Calculated effective electron masses are given for 12 crystals that contain aluminium. The calculations were done with r2SCAN in VASP. The column of mean atomic mass comes from the formula, not from the calculations.

```
crystal      structure  electron mass (mₑ)  mean atomic mass (u)
AlB3P2N2          Imm2               0.628                 18.67
Al2O3             Ia-3               0.397                 20.39
AlGa3B2N6           Cm               0.366                 28.48
NbAlO4          Cmc2_1               2.390                 30.65
LaAl2BiO6        Fm-3m               0.264                 49.78
Al2InB3As6          Cm               0.113                 54.23
GaAlAs2            R3m               0.089                 61.64
Al2In6AsP7        P3m1               0.115                 64.66
AlInAs2          P-4m2               0.086                 72.91
AlIn3SbAsP2       Ima2               0.066                 78.76
Al2CuAgTe4          P1               0.142                 91.97
AlHgAsSe           R3m               0.069                 95.37
```

Of all entries, the effective electron mass of NbAlO4 is largest (2.390 mₑ). That of AlIn3SbAsP2 is smallest (0.066 mₑ). On the whole, the mean atomic mass is lower in crystals whose effective electron mass is larger. The trend is not without exceptions. Al2CuAgTe4 is an exception. Its effective electron mass is larger than that of GaAlAs2 (0.142 mₑ against 0.089 mₑ). Yet its mean atomic mass, 91.97 u, is higher than that of GaAlAs2, 61.64 u. A mean effective electron mass of 1.017 mₑ is obtained for the 3 crystals that contain oxygen. The remaining crystals give 0.186 mₑ.